**Calculated gap between filled and empty levels and maximum atomic spin moment of point defects in crystals that contain tungsten**

Using the unnamed code with HSE06, we obtained the gap between filled and empty levels and maximum atomic spin moment of 7 point defects in crystals that contain tungsten, listed below. The crystal structures were relaxed beforehand with r2SCAN.

```json
[
  {"crystal": "Ba2CaWO6", "crystal structure": "I4/m", "defect": "K-doped, cell of 30 atoms", "gap between filled and empty levels (eV)": 0.000, "max. spin moment of an atom (μB)": 0.1},
  {"crystal": "BaWO4", "crystal structure": "I4_1/a", "defect": "Rb-doped, cell of 24 atoms", "gap between filled and empty levels (eV)": 0.159, "max. spin moment of an atom (μB)": 0.2},
  {"crystal": "CaWO4", "crystal structure": "I4_1/a", "defect": "Sc-doped, cell of 48 atoms", "gap between filled and empty levels (eV)": 0.000, "max. spin moment of an atom (μB)": 0.2},
  {"crystal": "Sr2MgWO6", "crystal structure": "I4/m", "defect": "Mg vacancy, cell of 39 atoms", "gap between filled and empty levels (eV)": 0.000, "max. spin moment of an atom (μB)": 0.3},
  {"crystal": "ZnWO4", "crystal structure": "P2/c", "defect": "Cl-doped, cell of 24 atoms", "gap between filled and empty levels (eV)": 1.832, "max. spin moment of an atom (μB)": 0.4},
  {"crystal": "WO3", "crystal structure": "Cmcm", "defect": "H interstitial, cell of 33 atoms", "gap between filled and empty levels (eV)": 2.284, "max. spin moment of an atom (μB)": 0.8},
  {"crystal": "WSnO5", "crystal structure": "Cm", "defect": "In-doped, cell of 42 atoms", "gap between filled and empty levels (eV)": 2.009, "max. spin moment of an atom (μB)": 0.9}
]
```

Crystals with a larger gap between filled and empty levels tend to have a larger maximum atomic spin moment as well. Rb-doped BaWO4 and the Mg vacancy in Sr2MgWO6 go against this trend: Rb-doped BaWO4 has the larger gap between filled and empty levels of the two (0.159 eV against 0.000 eV), yet its maximum atomic spin moment is smaller (0.2 μB against 0.3 μB).